## Distance to the site's neighbours and change in volume per atom for point defects in crystals that contain bismuth

Below are 20 point defects in crystals that contain bismuth with their distance to the site's neighbours and change in volume per atom. Each value was computed in VASP 6.6.1 at the rev-vdW-DF2 level.

| crystal | crystal structure | defect | mean distance to neighbours (Å) | change in volume (%) |
|---|---|---|---|---|
| GeBi2Se4 | R3m | Sb-doped, cell of 28 atoms | 2.75 | 1.63 |
| Bi2Se | P-3m1 | 12.5% Fe | 2.74 | -8.93 |
| CuBiSCl2 | Cmcm | 25% Zn | 2.42 | 3.11 |
| MnBi2Te2S2 | R3m | 12.5% Sn | 2.95 | -0.77 |
| Bi4As2Se3 | P-3m1 | Sn-doped, cell of 36 atoms | 3.06 | 0.20 |
| BiSBr | Pnma | Cl-doped, cell of 24 atoms | 2.92 | -0.72 |
| Bi2Sb2Te5Se | Cm | Br-doped, cell of 30 atoms | 3.13 | -0.25 |
| GaIn3Bi3Sb | Pmm2 | 16.7% Sn | 3.51 | 0.71 |
| Bi2Te3 | R-3m | I-doped, cell of 35 atoms | 3.28 | 0.82 |
| ScGe2BiTe5 | R3m | 25% Al | 2.75 | -1.31 |
| BiSb3Se6 | R3m | Ge-doped, cell of 30 atoms | 2.85 | -1.52 |
| BiSbTe3 | R3m | 14.3% Pb | 3.23 | 0.47 |
| Bi2TeSe | P3m1 | 5.56% W | 2.67 | -1.64 |
| Ge2BiSbTe5 | R3m | 25% Cu | 2.53 | -1.56 |
| GeBi2Sb2Te7 | P3m1 | 4.76% P | 3.00 | -2.50 |
| Ge2BiAsTe5 | P3m1 | 20% Br | 3.11 | 2.48 |
| GeBi4Te7 | P-3m1 | 14.3% As | 3.03 | -5.44 |
| Bi3TeSe2 | P3m1 | 25% Cl | 2.97 | 1.38 |
| Bi2TeI | R-3m | 25% Pb, −1.6% biaxial strain in the (0001) plane | 3.25 | -2.40 |
| InGe2BiSe5 | P3m1 | 12.5% Sb | 2.74 | 0.71 |

Top of the range in change in volume per atom: CuBiSCl2 with 25% Zn, 3.11 %. Bottom: Bi2Se with 12.5% Fe, -8.93 %. No clear trend links the change in volume per atom to the distance to the site's neighbours here. Sn-doped Bi4As2Se3 and GeBi4Te7 with 14.3% As have nearly the same distance to the site's neighbours, 3.06 Å and 3.03 Å. Their change in volume per atom differs clearly: 0.20 % against -5.44 %.